The table lists the density and volume per atom of 8 elemental crystals, calculated with PBEsol in VASP 6.6.1.

```json
[
  {"crystal": "Cs", "structure": "Cmce", "density (g/cm³)": 1.7, "volume per atom (Å³)": 129.15},
  {"crystal": "Cs", "structure": "I4/mmm", "density (g/cm³)": 2.0, "volume per atom (Å³)": 108.23},
  {"crystal": "Cl", "structure": "hcp", "density (g/cm³)": 2.9, "volume per atom (Å³)": 20.53},
  {"crystal": "Sc", "structure": "P6/mmm", "density (g/cm³)": 3.2, "volume per atom (Å³)": 23.59},
  {"crystal": "P", "structure": "Pm-3n", "density (g/cm³)": 3.7, "volume per atom (Å³)": 13.94},
  {"crystal": "Lu", "structure": "bcc", "density (g/cm³)": 10.4, "volume per atom (Å³)": 28.03},
  {"crystal": "Ta", "structure": "R-3m", "density (g/cm³)": 16.6, "volume per atom (Å³)": 18.10},
  {"crystal": "Re", "structure": "bcc", "density (g/cm³)": 21.1, "volume per atom (Å³)": 14.68}
]
```

In most cases, the crystal with the higher density has the smaller volume per atom. This does not hold for Lu and Cl. The density of Lu, 10.4 g/cm³, exceeds the 2.9 g/cm³ of Cl, but the volume per atom of Lu is larger: 28.03 Å³ against 20.53 Å³. Density is mean atomic mass over volume per atom. For Lu the numerator is 175 u, for Cl it is 35 u, and this difference outweighs the larger volume per atom of Lu. Hence Lu is denser than Cl. Density: maximum 21.1 g/cm³ (Re), minimum 1.7 g/cm³ (Cs (Cmce)).